Calculated change in volume per atom and distance to the site's neighbours for point defects in crystals that contain aluminium

For 16 point defects in crystals that contain aluminium, the change in volume per atom and distance to the site's neighbours given below were obtained from LDA calculations performed in CP2K.

| crystal | crystal structure | defect | change in volume (%) | mean distance to neighbours (Å) |
|---|---|---|---|---|
| Al | fcc | 1.85% Cd | 0.81 | 2.861 |
| AlP | zinc blende | 12.5% Te | 4.31 | 2.648 |
| AlIn3As2P2 | Pmm2 | 16.7% Hg | -0.47 | 2.548 |
| Al2PBrCl2 | P2/m | Zr-doped, cell of 24 atoms | 1.66 | 2.519 |
| GaAlP2 | R3m | As-doped, +4.5% biaxial strain in the (0001) plane, cell of 28 atoms | 0.39 | 2.479 |
| Al2Cu | antifluorite | 25% Ge | 0.38 | 2.467 |
| Al4Ga4SbAs7 | Pm | Zn-doped, cell of 32 atoms | -0.41 | 2.418 |
| Zr2Al4C5 | R-3m | 25% Cd | 6.21 | 2.306 |
| AlIn3P3N | Amm2 | 25% Ge | 0.38 | 2.306 |
| YSc2Al2N5 | R3m | 6.67% C | 0.68 | 2.286 |
| Al2O3 | R-3c | 4.17% Br | 7.23 | 2.273 |
| AlGaPN | P3m1 | Pb-doped, +2% biaxial strain in the (0001) plane, cell of 36 atoms | 1.45 | 2.240 |
| Sc2AlN3 | P2/m | 8.33% C | 0.91 | 2.162 |
| AlGa2As2N | I-4m2 | Ge-doped, cell of 30 atoms | 0.51 | 2.029 |
| Al3InO6 | R3 | Ge-doped, cell of 40 atoms | 1.50 | 1.900 |
| Al2B3N5 | Cm | 20% C | 1.58 | 1.550 |

The table reveals no consistent connection between distance to the site's neighbours and change in volume per atom.